**Computed densities of states near the Fermi level for crystals that contain hydrogen**

Computed with rSCAN (VASP 6.6.1): densities of states near the Fermi level for 7 crystals that contain hydrogen. Geometries come from an earlier relaxation with PBEsol. Mean atomic mass comes straight from the formula, not from the calculations.

<table>
<tr><th>crystal</th><th>DOS within 0.2 eV of the Fermi level (states/eV per atom)</th><th>mean atomic mass (u)</th></tr>
<tr><td>TaVH (Cm)</td><td>0.600</td><td>77.6</td></tr>
<tr><td>Cu2PdH2 (I4/mmm)</td><td>0.212</td><td>47.1</td></tr>
<tr><td>Ag2PdH2 (I4/mmm)</td><td>0.160</td><td>64.8</td></tr>
<tr><td>Ag2H (CdI2 type)</td><td>0.122</td><td>72.2</td></tr>
<tr><td>Li2PdH2 (I4/mmm)</td><td>0.074</td><td>24.5</td></tr>
<tr><td>Na2PdH2 (I4/mmm)</td><td>0.065</td><td>30.9</td></tr>
<tr><td>InH2F (P4/mmm)</td><td>0.059</td><td>34.0</td></tr>
</table>

- TaVH tops the table in density of states near the Fermi level with 0.600 states/eV per atom, while InH2F sits at the bottom with 0.059 states/eV per atom.
- The density of states near the Fermi level and the mean atomic mass tend to move together: higher density of states near the Fermi level, higher mean atomic mass.
- One exception is Cu2PdH2. Its density of states near the Fermi level is higher than that of Ag2H (0.212 states/eV per atom vs 0.122 states/eV per atom), but its mean atomic mass is lower (47.1 u vs 72.2 u).